For 14 films with (11-20) faces that contain selenium, the mean nearest-neighbour distance and surface energy were calculated with PET-OMat-S. The calculations were run in UPET, and the results are collected in the table.

```
crystal,crystal structure,film,mean nearest-neighbour distance (Å),surface energy (J/m²)
MnZnSe2(11-20),P3m1,6.1 Å,2.45,0.331
MgZnSe2(11-20),P3m1,6.2 Å,2.46,0.343
ZnCdSeS(11-20),R3m,6.0 Å,2.44,0.256
Ge2SnTe2Se(11-20),P3m1,8.4 Å,2.75,0.201
Cd5SeS4(11-20),R3m,8.5 Å,2.52,0.316
CrCdSe2(11-20),R3m,8.3 Å,2.53,0.288
ZnSe(11-20),wurtzite,4.0 Å,2.40,0.216
MnCuSe2(11-20),R-3m,3.7 Å,2.32,0.168
Mg3Hg2SeS4(11-20),R3m,4.1 Å,2.43,0.281
ZnBe3Se2S2(11-20),R3m,9.0 Å,2.15,0.283
ZrHfSe4(11-20),R-3m,5.0 Å,2.64,-0.184
MgZnSeS(11-20),P3m1,8.1 Å,2.37,0.391
Zn5Se2S3(11-20),R3m,7.7 Å,2.33,0.318
InAgSe2(11-20),R-3m,3.9 Å,2.49,0.046
```

For Ge2SnTe2Se(11-20), a mean nearest-neighbour distance of 2.75 Å is calculated, which is the largest in the table. The smallest mean nearest-neighbour distance is that of ZnBe3Se2S2(11-20), 2.15 Å. No clear relation between mean nearest-neighbour distance and surface energy is seen in this table.